**Table of band gaps for crystals that contain tantalum**

Calculations with TPSS in VASP gave the band gaps of the 13 crystals that contain tantalum listed here. The crystal structures had been relaxed beforehand with PBEsol. The mean atomic mass was not a calculated result. It followed directly from the chemical formula.

| crystal | band gap (eV) | mean atomic mass (u) |
|---|---|---|
| LiTaO3 (R3c) | 3.863 | 47.18 |
| TaNbN2 (P4/mmm) | 0.000 | 75.47 |
| Li2Ta2PbO7 (I4/mmm) | 2.325 | 57.91 |
| RbLiTa2O6 (P4/mmm) | 2.256 | 55.03 |
| Ta3Nb3Sn2 (Pmm2) | 0.000 | 132.37 |
| ScTaO4 (Pc) | 3.093 | 48.32 |
| TaW3Mo2B2P2 (Pm) | 0.000 | 100.79 |
| Ba3Ta4Pb3S16 (C2/m) | 1.928 | 87.32 |
| TaNbBi2O8 (Pm) | 2.123 | 68.32 |
| ScTaCO (P-6m2) | 0.000 | 63.48 |
| HfTaRe (Imma) | 0.000 | 181.88 |
| YTaO4 (P2/c) | 4.135 | 55.64 |
| Ta2VN3 (P-6) | 0.000 | 75.81 |

The crystals with the larger band gap generally had the lower mean atomic mass. The tendency did not hold for Ba3Ta4Pb3S16 and ScTaCO. With a larger band gap (1.928 eV against 0.000 eV), Ba3Ta4Pb3S16 nevertheless had the higher mean atomic mass of the two (87.32 u against 63.48 u). The 7 crystals that contain oxygen had a mean band gap of 2.542 eV, the others a mean of 0.321 eV. Whether every one of these crystals can be made was not shown by these calculations. Some of them exist only on paper.